# A survey of lattice parameter a and minimum optical phonon frequency in crystals of space group R3m that contain carbon

For 11 crystals of space group R3m that contain carbon we collect here the lattice parameter a and minimum optical phonon frequency, obtained from calculations with PET-MAD-S 1.6 in UPET 0.3.1.

| crystal | a (Å) | min. optical phonon at Γ (cm⁻¹) |
|---|---|---|
| TiInCN | 3.181 | −82.2 |
| TiVWC | 2.948 | 102.2 |
| HfTi3As3C | 3.451 | 86.8 |
| Hf2Mo2C3 | 3.185 | 62.7 |
| Si5Sn3C6 | 3.251 | 13.3 |
| ZrMoSiC | 3.202 | 175.0 |
| Hf2Mo2C3N | 3.160 | 76.3 |
| TaSiC2 | 3.218 | 179.7 |
| TaWCN | 3.145 | 134.2 |
| Si7SnC8 | 3.147 | 77.9 |
| HfSi4Ge4C | 3.688 | −39.4 |

The minimum optical phonon frequency does not follow the lattice parameter a in any recognisable way across this set. The minimum optical phonon frequency is highest for TaSiC2 (179.7 cm⁻¹) and lowest for TiInCN (−82.2 cm⁻¹). Where the table lists a negative frequency, the mode is in fact imaginary. Such a mode indicates that the structure is not stable in this form.